For 11 crystals that contain oxygen, shear modulus, Poisson's ratio and bulk modulus were calculated with MACE-MPA-0 in MACE, and the table gives the results.

\begin{tabular}{lrrrr}
\hline
crystal & structure & shear modulus (GPa) & Poisson's ratio & bulk modulus (GPa) \\
\hline
Cd2SiGeO6 & P2\_1/c & 103.76 & 0.278 & 198.75 \\
CsSe2O6 & Fd-3m & 66.79 & 0.226 & 99.68 \\
LaAl3O6 & R3 & 95.41 & 0.283 & 188.06 \\
Si2GeSnO8 & Cmm2 & 144.17 & 0.240 & 229.31 \\
SiO2 & P6\_222 & 35.80 & 0.382 & 139.53 \\
BaSr2Nb3O9 & P-3m1 & 73.60 & 0.306 & 165.33 \\
La2YAl3O9 & P4/mmm & 123.57 & 0.240 & 196.26 \\
HfSnO3 & cubic perovskite & 71.31 & 0.311 & 165.25 \\
LaScSi2O7 & C2 & 56.99 & 0.312 & 132.87 \\
MgHgO2 & P3m1 & 19.60 & 0.392 & 84.03 \\
TaBO4 & I4\_1/amd & 154.17 & 0.254 & 262.21 \\
\hline
\end{tabular}

As a rule, though not in every case, the crystals with a higher shear modulus have a lower Poisson's ratio. Cd2SiGeO6 and CsSe2O6 go against this tendency. The shear modulus of Cd2SiGeO6 is 103.76 GPa and that of CsSe2O6 is 66.79 GPa, but the Poisson's ratio of Cd2SiGeO6, 0.278, is higher than that of CsSe2O6, 0.226. The highest Poisson's ratio is that of MgHgO2, at 0.392, and the lowest is that of CsSe2O6, at 0.226.